### Worked example on crystals of four elements: mean nearest-neighbour distance and density

For this exercise, the mean nearest-neighbour distance and density of 19 crystals of four elements were calculated with PET-OMat-S, using UPET, and collected in the table below. Unlike the other columns, the mean atomic mass was not calculated but taken from the chemical formula.

<table>
<tr><th>crystal</th><th>mean atomic mass (u)</th><th>mean nearest-neighbour distance (Å)</th><th>density (g/cm³)</th></tr>
<tr><td>Cs2RbAsBr6 (Fm-3m)</td><td>91</td><td>3.040</td><td>3.57</td></tr>
<tr><td>Rb2CdSnBr6 (P4/mmm)</td><td>88</td><td>3.033</td><td>3.88</td></tr>
<tr><td>Y2ScAl3N6 (Pmmm)</td><td>32</td><td>2.225</td><td>4.65</td></tr>
<tr><td>KLaTiO4 (P4/nmm)</td><td>41</td><td>2.129</td><td>4.72</td></tr>
<tr><td>AlGa2InSb4 (R3m)</td><td>96</td><td>2.713</td><td>5.03</td></tr>
<tr><td>Sc2Al2InN5 (R-3m)</td><td>33</td><td>2.176</td><td>5.15</td></tr>
<tr><td>Ti4AlSnC2 (P-6m2)</td><td>45</td><td>2.327</td><td>5.16</td></tr>
<tr><td>La3YSc4O12 (Im-3m)</td><td>44</td><td>2.198</td><td>5.44</td></tr>
<tr><td>LuScFe4O8 (C2/m)</td><td>41</td><td>1.993</td><td>5.48</td></tr>
<tr><td>TiAlPdAs (Pmn2_1)</td><td>64</td><td>2.545</td><td>6.20</td></tr>
<tr><td>AlIn2Sb2As (F222)</td><td>96</td><td>2.841</td><td>6.31</td></tr>
<tr><td>LaY2BiSe4 (P4/mmm)</td><td>105</td><td>2.979</td><td>6.60</td></tr>
<tr><td>Ba2LaTaO6 (C2/m)</td><td>69</td><td>2.202</td><td>6.92</td></tr>
<tr><td>CoCuBC (Amm2)</td><td>36</td><td>1.846</td><td>7.25</td></tr>
<tr><td>CoNi2IrSi4 (Pm)</td><td>60</td><td>2.318</td><td>7.82</td></tr>
<tr><td>TaNbMo2P4 (Pmm2)</td><td>74</td><td>2.495</td><td>8.01</td></tr>
<tr><td>ZrHf2SnO8 (P1)</td><td>58</td><td>2.058</td><td>8.04</td></tr>
<tr><td>HfTiCN (R3m)</td><td>63</td><td>2.209</td><td>9.48</td></tr>
<tr><td>Fe2Ni3Pd2Ru (Pmm2)</td><td>75</td><td>2.527</td><td>9.85</td></tr>
</table>

The table showed a tendency for the mean nearest-neighbour distance to be larger in crystals whose mean atomic mass was higher. One exception was ZrHf2SnO8. Its mean atomic mass of 58 u was higher than the 32 u of Y2ScAl3N6, but its mean nearest-neighbour distance of 2.058 Å was smaller than the 2.225 Å of Y2ScAl3N6.

The calculations said nothing about whether every one of these crystals can be synthesised. Some are known only as predictions.